**Comparison of volume per atom and density across crystals of two elements**

Calculations with PET-MAD-S 1.6 in UPET were carried out for 10 crystals of two elements, and the resulting volume per atom and density are tabulated below. The mean atomic mass is not a result of the calculations but follows directly from the chemical formula.

| crystal | structure | volume per atom (Å³) | density (g/cm³) | mean atomic mass (u) |
|---|---|---|---|---|
| GaCl2 | Pnna | 27.8 | 2.802 | 46.9 |
| Pb5C3 | Pmm2 | 23.3 | 9.556 | 134.0 |
| CuCl | wurtzite | 19.1 | 4.296 | 49.5 |
| Nb3Pd | Cmmm | 17.2 | 9.275 | 96.3 |
| Zr3N4 | I-43d | 15.8 | 4.949 | 47.1 |
| RuMo | Amm2 | 14.7 | 11.140 | 98.5 |
| AlPt | P2_13 | 14.5 | 12.675 | 111.0 |
| VMn | CsCl type | 11.7 | 7.513 | 52.9 |
| GeO2 | I4_1/amd | 10.3 | 5.611 | 34.9 |
| TiO | NiAs type | 9.5 | 5.559 | 31.9 |

The density ranges from 2.802 g/cm³ for GaCl2 to 12.675 g/cm³ for AlPt. If the crystals are compared pairwise, the one with the higher density mostly also has the higher mean atomic mass. If GeO2 is compared with CuCl, the tendency is seen to be reversed. The density of GeO2 (5.611 g/cm³) is higher than that of CuCl (4.296 g/cm³), whereas its mean atomic mass (34.9 u) is lower than that of CuCl (49.5 u). That CuCl is less dense than GeO2 follows from the volumes per atom, 19.1 Å³ and 10.3 Å³. The larger volume of CuCl outweighs the effect of its heavier atoms. A further exception is given by TiO and GaCl2: TiO has the higher density (5.559 g/cm³ against 2.802 g/cm³), yet its mean atomic mass of 31.9 u is lower than the 46.9 u found for GaCl2. The atoms of GaCl2 are heavier than those of TiO, yet GaCl2 has the lower density. The reason is that they take up more room (27.8 Å³ against 9.5 Å³), and density is the mean atomic mass divided by the volume per atom.